Poisson's ratio and longitudinal speed of sound of crystals of space group P3m1 that contain lead

The Poisson's ratio and longitudinal speed of sound of 11 crystals of space group P3m1 that contain lead were calculated with PET-OMat-S, using UPET, and are given in the table.

```
crystal    Poisson's ratio  longitudinal speed of sound (km/s)
CdPbTeSe             0.451                               2.532
NbSnPbC              0.305                               3.375
MgSnPbS3             0.287                               4.250
Pb3TeSeS             0.285                               3.026
SiGe3Pb2             0.284                               3.443
MgPb2Se2S            0.282                               3.522
Si5Pb                0.272                               5.257
Si5Ge6Pb             0.254                               4.897
Ge15Pb               0.225                               4.216
Sn2PbC3              0.210                               5.185
Si7PbC8              0.184                               9.077
```

Crystals with a higher longitudinal speed of sound mostly have a lower Poisson's ratio, with some exceptions. Compare MgSnPbS3 and SiGe3Pb2. MgSnPbS3 has a higher longitudinal speed of sound (4.250 km/s vs 3.443 km/s), but its Poisson's ratio is higher: 0.287 vs 0.284. Of all entries, CdPbTeSe has the highest Poisson's ratio, 0.451, and Si7PbC8 the lowest Poisson's ratio, 0.184. Some of these crystals exist only on paper, and calculations of this kind do not show which ones can be made.